### Elastic constant C33 and longitudinal speed of sound for a set of crystals of four elements

The values of elastic constant C33 and longitudinal speed of sound in this table are calculated, not measured. They come from r2SCAN+D3(BJ)-ATM runs in the unnamed code for 10 crystals of four elements.

\begin{tabular}{lrrr}
\hline
crystal & structure & C33 (GPa) & longitudinal speed of sound (km/s) \\
\hline
KBa4Bi3O & I4/mcm & 47.3 & 2.891 \\
KBa4Sb3O & I4/mcm & 51.8 & 3.310 \\
KBa4P3O & I4/mcm & 71.7 & 3.785 \\
MgZnSeS & P3m1 & 106.6 & 5.061 \\
Ba2TaAlO6 & P4/mmm & 245.9 & 6.682 \\
Ba2NbAlO6 & P4/mmm & 248.1 & 7.161 \\
KLaHf2O6 & P4/mmm & 376.9 & 6.415 \\
InBPN & P3m1 & 388.4 & 6.931 \\
AlBPN & P3m1 & 412.2 & 10.744 \\
GaBPN & P3m1 & 463.1 & 8.819 \\
\hline
\end{tabular}

The longitudinal speed of sound and the elastic constant C33 tend to rise together. Some crystals do not follow this. Ba2TaAlO6 has a higher longitudinal speed of sound than KLaHf2O6, at 6.682 km/s against 6.415 km/s. Yet its elastic constant C33 is lower, at 245.9 GPa against 376.9 GPa. The mean longitudinal speed of sound is 8.831 km/s for the 3 crystals that contain boron. It is 5.044 km/s for the remaining ones.